## Computed density of states near the Fermi level and maximum atomic spin moment of selected point defects in crystals that contain iron

For 13 point defects in crystals that contain iron, density of states near the Fermi level and maximum atomic spin moment were computed at the PBE level using VASP and are summarized in the table. Structural relaxation was performed with PBEsol before the property calculations.

```
crystal,crystal structure,defect,DOS within 0.4 eV of the Fermi level (states/eV per atom),max. spin moment of an atom (μB)
FePd,R-3m,6.25% Ni,0.932,2.88
Fe7Co,I4/mmm,"Co vacancy, −2.4% biaxial strain in the (001) plane, cell of 31 atoms",0.915,2.34
AlFe3H,Pm-3m,25% Cd,0.652,2.16
Fe3C,Pnma,25% B,0.929,2.01
HfFe2,cubic Laves,"Ta-doped, cell of 24 atoms",0.898,1.77
ZrFe2,cubic Laves,"Fe vacancy, cell of 23 atoms",0.998,1.68
LiFeP,P4/nmm,"P vacancy, cell of 23 atoms",0.501,1.65
YAl8Fe4,I4/mmm,"Al vacancy (14-fold site), cell of 25 atoms",0.637,1.58
FeGe,P6/mmm,16.7% Si,0.782,1.38
FeNiP,P-62m,11.1% As,0.628,1.36
LaFeSi,P4/nmm,"La-on-Fe antisite, cell of 24 atoms",0.845,0.73
TiFe2Sn,Heusler,12.5% Co,0.423,0.73
FeCoB2,Pmn2_1,25% Al,0.523,0.58
```

In most cases the density of states near the Fermi level is higher where the maximum atomic spin moment is larger. For the P vacancy in LiFeP and the La-on-Fe antisite in LaFeSi the trend does not hold: the P vacancy in LiFeP has the larger maximum atomic spin moment (1.65 μB, 0.73 μB for the La-on-Fe antisite in LaFeSi), and its density of states near the Fermi level of 0.501 states/eV per atom is lower than the 0.845 states/eV per atom of the La-on-Fe antisite in LaFeSi.